This exercise uses calculated data for 9 crystals that contain zirconium. The table gives density and shortest interatomic distance, obtained with PBEsol in the unnamed plane-wave code. The mean atomic masses require no calculation. They are taken from the formulas.

| crystal | density (g/cm³) | mean atomic mass (u) | shortest distance (Å) |
|---|---|---|---|
| ZrVF6 (Fm-3m) | 3.13 | 32.02 | 2.007 |
| ZrS2 (fluorite) | 4.35 | 51.78 | 2.680 |
| ZrTiO4 (P2_12_12) | 5.00 | 33.85 | 1.884 |
| Zr2BS (P6_3/mmc) | 5.85 | 56.33 | 2.393 |
| ZrSe2 (CdI2 type) | 6.10 | 83.06 | 2.655 |
| ZrV2 (P6_3/mmc) | 6.72 | 64.37 | 2.540 |
| ZrZn2 (cubic Laves) | 7.65 | 73.99 | 2.574 |
| HfZrFe4 (F-43m) | 9.97 | 82.18 | 2.436 |
| ZrIr (CsCl type) | 13.47 | 141.72 | 2.831 |

The largest shortest interatomic distance in the table belongs to ZrIr, at 2.831 Å. The smallest belongs to ZrTiO4, at 1.884 Å. There is a general trend between the mean atomic mass and the shortest interatomic distance. It is not strict, but a higher mean atomic mass mostly means a larger shortest interatomic distance. HfZrFe4 and ZrS2 run against this tendency. Although HfZrFe4 has the higher mean atomic mass (82.18 u, compared with 51.78 u for ZrS2), its shortest interatomic distance of 2.436 Å is smaller than the 2.680 Å of ZrS2.